# Table of volume per atom and lattice parameter c for crystals of the CdI2 type

Each row gives the calculated volume per atom and lattice parameter c for one of 9 crystals of the CdI2 type. The calculations used PET-OMAD-S, run in UPET 0.3.1.

| crystal | volume per atom (Å³) | c (Å) |
|---|---|---|
| Li2F | 11.583 | 4.96 |
| NbRe2 | 15.448 | 2.73 |
| NbTe2 | 25.646 | 6.62 |
| Hf2C | 16.171 | 5.27 |
| Ag2Cl | 18.443 | 5.90 |
| Ag2Au | 16.693 | 7.04 |
| Al2Ga | 16.460 | 6.90 |
| W2Mo | 15.588 | 2.73 |
| Ti2C | 13.007 | 4.89 |

The largest volume per atom in the table belongs to NbTe2 (25.646 Å³), the smallest to Li2F (11.583 Å³). A larger lattice parameter c generally goes with a larger volume per atom. Li2F and W2Mo depart from this. Li2F has the larger lattice parameter c (4.96 Å against 2.73 Å), yet its volume per atom is smaller (11.583 Å³ against 15.588 Å³).